Table of elastic constant C44 and longitudinal speed of sound, crystals of two elements

The following table contains the elastic constant C44 and longitudinal speed of sound of 8 crystals of two elements. All values are calculated, using AM05 in VASP.

| crystal | C44 (GPa) | longitudinal speed of sound (km/s) |
|---|---|---|
| CdTe (zinc blende) | 20 | 3.18 |
| CdS (zinc blende) | 28 | 4.18 |
| TiAs (rock salt) | 40 | 5.99 |
| LaO (rock salt) | 53 | 5.44 |
| TiP (rock salt) | 58 | 7.80 |
| CoPt3 (Cu3Au type) | 136 | 4.64 |
| NbC (rock salt) | 167 | 8.76 |
| ScN (rock salt) | 169 | 9.94 |

Crystals with a higher longitudinal speed of sound tend to have a higher elastic constant C44 as well. TiAs and CoPt3 run against this tendency. TiAs has the higher longitudinal speed of sound of the two (5.99 km/s against 4.64 km/s), yet its elastic constant C44 is lower (40 GPa against 136 GPa). The 5 crystals that have the rock-salt structure have a mean longitudinal speed of sound of 7.59 km/s, the remaining ones a mean of 4.00 km/s.